**Table of Poisson's ratio, elastic constant C44, effective hole mass and basal-plane lattice thermal conductivity at 300 K for crystals of three elements**

The table below gives the Poisson's ratio, elastic constant C44, effective hole mass and basal-plane lattice thermal conductivity at 300 K of 10 crystals of three elements, as calculated with PBEsol in GPAW.

```
crystal   structure  Poisson's ratio  C44 (GPa)  hole mass (mₑ)  basal-plane lattice thermal conductivity at 300 K (W/(m K))
Sr2PCl         R-3m           0.2452      20.56            0.71                                                            3
ZnHgS2        P-4m2           0.3503      32.54            0.17                                                            4
BaLiBi        P-6m2           0.2207      15.26            0.08                                                            3
Ca2PCl         R-3m           0.2486      21.30            0.69                                                            3
Ca2MgS3       P-3m1           0.2372      47.98            0.50                                                           10
Be2SeS        I-42d           0.2266      73.94            0.54                                                           56
Al3AsP2       I-4m2           0.2749      56.08            0.30                                                           47
Ca2MgTe3      P-3m1           0.2526      30.81            0.33                                                            4
CaCd2P2       P-3m1           0.2527      34.07            0.17                                                            4
Zn2TeSe       P-4m2           0.3015      34.96            0.19                                                           13
```

The basal-plane lattice thermal conductivity at 300 K and the elastic constant C44 broadly rise together: the crystals with a higher basal-plane lattice thermal conductivity at 300 K mostly have a higher elastic constant C44. Against this tendency, Zn2TeSe has a higher basal-plane lattice thermal conductivity at 300 K than Ca2MgS3 (13 W/(m K) against 10 W/(m K)) and still a lower elastic constant C44 (34.96 GPa against 47.98 GPa).